Calculated mean nearest-neighbour distance, elastic constant C33 and shear modulus of crystals of space group R3

We calculate the mean nearest-neighbour distance, elastic constant C33 and shear modulus of 11 crystals of space group R3 with SevenNet-0+D3(BJ), using SevenNet 0.13.0, and collect the results in the table below.

```
crystal     mean nearest-neighbour distance (Å)  C33 (GPa)  shear modulus (GPa)
In6BSb7                                   2.617      60.96                   10
AlIn6Sb7                                  2.777      61.73                   12
Al2GaInSe6                                2.535     105.18                   19
MgCdSn2O6                                 2.079     175.26                   54
Mg2ZrSiO6                                 1.886     185.92                   84
Zn2HgO3                                   2.032     190.97                   25
LuIn3O6                                   2.149     191.11                   56
Mg2HfGeO6                                 1.969     216.91                   76
Mg2HfSiO6                                 1.887     217.63                   87
Cd2SiGeO6                                 1.903     230.50                   51
Mg2TiSiO6                                 1.861     281.15                   89
```

The mean nearest-neighbour distance and the shear modulus tend to run in opposite directions: where the mean nearest-neighbour distance is larger, the shear modulus is usually lower. LuIn3O6 departs from this tendency. Its mean nearest-neighbour distance is larger than that of Zn2HgO3 (2.149 Å against 2.032 Å), but its shear modulus is higher (56 GPa against 25 GPa).